Net spin moment per atom, mean nearest-neighbour distance, density and formation energy across crystals of space group C2/m that contain rhodium, as calculated

Using PBEsol as implemented in VASP, we computed the net spin moment per atom, mean nearest-neighbour distance, density and formation energy of 7 crystals of space group C2/m that contain rhodium, and the table shows them side by side.

```
crystal   net moment per atom (μB)  mean nearest-neighbour distance (Å)  density (g/cm³)  formation energy (eV/atom)
Co2Rh                         1.22                                 2.47           10.549                       0.078
Ni2Rh3Ru                      0.10                                 2.58           11.610                       0.084
Al2CoRh                       0.16                                 2.49            6.945                      −0.471
Co7Rh                         1.53                                 2.45            9.813                       0.051
Co5Rh                         1.46                                 2.44            9.958                       0.062
Fe3Ni8Rh                      1.18                                 2.46            9.355                      −0.064
Co2Rh3Ru                      0.44                                 2.57           11.681                       0.102
```

A larger net spin moment per atom generally goes with a smaller mean nearest-neighbour distance here, although individual crystals may not follow it. Co2Rh and Fe3Ni8Rh do not fit the pattern. The net spin moment per atom of Co2Rh, 1.22 μB, is larger than that of Fe3Ni8Rh, 1.18 μB, but its mean nearest-neighbour distance is larger: 2.47 Å versus 2.46 Å. Co5Rh has the smallest mean nearest-neighbour distance in the set, 2.44 Å, while that of Ni2Rh3Ru is the largest, at 2.58 Å.